## Crystals of two elements compared by Fermi velocity and maximum atomic spin moment

We calculated the Fermi velocity and maximum atomic spin moment of 13 crystals of two elements. The method was PBEsol, and the runs were done in FLEUR MaX-R8.1. One point on the geometry. The structures come from an earlier relaxation with LDA. The mean atomic mass is the exception among the columns. It follows from the formula alone.

| crystal | structure | mean Fermi velocity (×10⁵ m/s) | mean atomic mass (u) | max. spin moment of an atom (μB) |
|---|---|---|---|---|
| GdSb | rock salt | 5.93 | 139.5 | 7.0 |
| GdAu | CsCl type | 5.09 | 177.1 | 7.0 |
| GdAg | CsCl type | 4.22 | 132.6 | 7.0 |
| CoPd | R-3m | 3.65 | 82.7 | 1.9 |
| GdZn | CsCl type | 3.60 | 111.3 | 7.2 |
| EuGe2 | P6/mmm | 3.49 | 99.1 | 6.6 |
| FePt | CsCl type | 3.24 | 125.5 | 2.9 |
| CoAg | WC type | 2.94 | 83.4 | 1.8 |
| FePd | CsCl type | 2.85 | 81.1 | 3.0 |
| FeO | zinc blende | 1.77 | 35.9 | 3.3 |
| TmHg | CsCl type | 0.91 | 184.8 | 1.3 |
| TmCd | CsCl type | 0.89 | 140.7 | 1.3 |
| ErCd | CsCl type | 0.49 | 139.8 | 2.4 |

Now compare the maximum atomic spin moment with the Fermi velocity. Crystals whose maximum atomic spin moment is larger mostly have a higher Fermi velocity too. This is a tendency, not a strict rule. FeO and CoPd break the pattern. The maximum atomic spin moment of FeO is larger: 3.3 μB against 1.9 μB. But its Fermi velocity is lower: 1.77 ×10⁵ m/s against 3.65 ×10⁵ m/s. In the table, GdSb has the highest Fermi velocity. That value is 5.93 ×10⁵ m/s. At the other end sits ErCd, with 0.49 ×10⁵ m/s.